### Elastic constant C44, elastic constant C11 and mean nearest-neighbour distance for crystals of space group P-6m2 that contain selenium

Calculations with PBE+D3(BJ) in the unnamed code gave the elastic constant C44, elastic constant C11 and mean nearest-neighbour distance shown here. The table contains 7 crystals of space group P-6m2 that contain selenium.

```
crystal     C44 (GPa)  C11 (GPa)  mean nearest-neighbour distance (Å)
YNbSe4            2.0      55.47                                2.723
LuNbSe4           3.8      64.78                                2.695
Al2TeSe           8.7      80.41                                2.547
TaMoTe2Se2       23.6      48.47                                2.667
ReW3Se8          24.4     151.85                                2.531
TaMoSe4          19.5     173.41                                2.561
GaInTeSe          9.0      67.60                                2.611
```

As a rule, a larger mean nearest-neighbour distance comes with a lower elastic constant C11. The trend is clear but not strict. Against the trend, the elastic constant C11 of YNbSe4 is higher than that of TaMoTe2Se2, at 55.47 GPa against 48.47 GPa. This holds although the mean nearest-neighbour distance of YNbSe4 is larger, at 2.723 Å against 2.667 Å. The largest mean nearest-neighbour distance in the table belongs to YNbSe4, at 2.723 Å. The smallest belongs to ReW3Se8, at 2.531 Å.